## Crystals of space group P-3m1 that contain carbon, calculated density and volume per atom

Each row gives density and volume per atom for one of 12 crystals of space group P-3m1 that contain carbon. The values come from MACE-MPA-0 calculations in MACE 0.3.16.

| crystal | density (g/cm³) | volume per atom (Å³) |
|---|---|---|
| Cs2PdC2 | 4.40 | 29.882 |
| Rb2PdC2 | 3.90 | 25.680 |
| K2PdC2 | 2.85 | 24.321 |
| Na2PdC2 | 3.14 | 18.640 |
| HfNbAlC | 8.21 | 15.704 |
| Ti4In2CN | 6.22 | 14.925 |
| HfTa2SiC2 | 12.06 | 13.601 |
| Hf2CN4 | 8.23 | 12.245 |
| ZrHf2CN2 | 11.21 | 12.051 |
| Ti8Al2C3N3 | 4.56 | 11.718 |
| TiNbC2 | 6.06 | 11.286 |
| WMoC2 | 12.14 | 10.386 |

Of all crystals listed, WMoC2 has the highest density (12.14 g/cm³) and K2PdC2 the lowest (2.85 g/cm³). Crystals with a higher density mostly have a smaller volume per atom. The tendency does not hold for HfTa2SiC2 and TiNbC2. Here HfTa2SiC2 has the higher density, 12.06 g/cm³ against 6.06 g/cm³, but a larger volume per atom, 13.601 Å³ against 11.286 Å³. HfTa2SiC2 has the larger volume per atom, yet it is denser than TiNbC2. Its atoms are heavier on average: 99 u against 41 u. Density is the mean atomic mass divided by the volume per atom, so the heavier atoms outweigh the larger volume. The 4 crystals that contain palladium have a mean density of 3.57 g/cm³. The others have a mean of 8.59 g/cm³.